Calculations with PBE+D2 in Quantum ESPRESSO 7.5 provided the volume per atom and minimum direct gap of the 7 crystals of two elements listed here. Unlike the other columns, the mean atomic mass requires no calculation beyond the formula.

```
crystal    structure  mean atomic mass (u)  volume per atom (Å³)  minimum direct gap (eV)
SiC      zinc blende                 20.05                  10.3                     4.56
BN       zinc blende                 12.41                   5.9                     8.84
BP       zinc blende                 20.89                  11.5                     3.43
AlAs        wurtzite                 50.95                  22.5                     1.80
CuI            P-3m1                 95.22                  25.6                     1.58
CuI         wurtzite                 95.22                  26.3                     1.32
BAs      zinc blende                 42.87                  13.6                     3.30
```

Without exception, the order of the crystals by volume per atom is the reverse of their order by minimum direct gap. The series BN 5.9 Å³, BP 11.5 Å³, BAs 13.6 Å³ differs in one element only, taken down its group, and the volume per atom increases throughout. In this set, BN has the smallest volume per atom, 5.9 Å³, and CuI (wurtzite) the largest, 26.3 Å³.